### Table of crystals that contain bromine with their band gap and electronic permittivity

For 13 crystals that contain bromine, the table gives the band gap and electronic permittivity that PBE calculations in Quantum ESPRESSO 7.5 yield.

| crystal | structure | band gap (eV) | electronic relative permittivity |
|---|---|---|---|
| Tl2IBr | P4/mmm | 1.97 | 6.23 |
| CsTlHBr | P4mm | 1.82 | 3.59 |
| Ba2IBrF2 | P4mm | 4.38 | 3.37 |
| SrBr2 | fluorite | 4.13 | 3.27 |
| Cs4I3Br | Im-3m | 3.75 | 3.13 |
| TlBr | zinc blende | 2.93 | 3.13 |
| Cs3KBr4 | Im-3m | 3.92 | 2.90 |
| CsCaBr3 | P6_3/mmc | 4.20 | 2.81 |
| Cs8BaPbBr12 | R-3 | 3.97 | 2.81 |
| Cs3BrCl2 | P-3m1 | 4.74 | 2.80 |
| RbBrO3 | R3m | 4.00 | 2.68 |
| Rb2BrF | P4/mbm | 3.59 | 2.39 |
| Rb4BrClF2 | P4/m | 3.66 | 2.35 |

The lowest electronic permittivity belongs to Rb4BrClF2 (2.35), the highest electronic permittivity to Tl2IBr (6.23). The data give no clear link between the electronic permittivity and the band gap. Splitting the table, we find a mean electronic permittivity of 4.32 for the 3 crystals that contain thallium and of 2.85 for all others.